For 9 crystals of 5 elements, the table reports the band gaps. These are calculated values: GPAW was used with r2SCAN throughout. All crystal structures in this set come from an earlier relaxation with PBEsol. Please keep in mind that the mean atomic mass follows from the formula alone and did not come out of the calculations.

| crystal | mean atomic mass (u) | band gap (eV) |
|---|---|---|
| KBaZrNbO6 (F-43m) | 46 | 2.81 |
| LaTiAlSnO6 (F-43m) | 43 | 2.21 |
| MgZnSiSnO6 (R3) | 33 | 3.32 |
| AlGaIn2Sb2As2 (Cm) | 90 | 0.20 |
| ZrHfSiGeO8 (I-4) | 42 | 4.95 |
| Cd2Ge2Bi2AsP (C2) | 112 | 0.00 |
| Ga6In6SbAs2P9 (Pm) | 69 | 0.79 |
| NaPTeH2O3 (Cm) | 29 | 3.39 |
| YTaSiGeO8 (I-4) | 42 | 3.98 |

ZrHfSiGeO8 has the largest band gap in this set, 4.95 eV, while Cd2Ge2Bi2AsP has the smallest, 0.00 eV. Looking at the band gap and the mean atomic mass side by side, one tends to fall as the other rises.

Not every pair follows the trend. ZrHfSiGeO8, whose band gap is larger than that of NaPTeH2O3 (4.95 eV versus 3.39 eV), has a mean atomic mass of 42 u, which is higher than the 29 u found for NaPTeH2O3. The mean band gap is 0.33 eV for the 3 crystals that contain arsenic and 3.44 eV for all the others.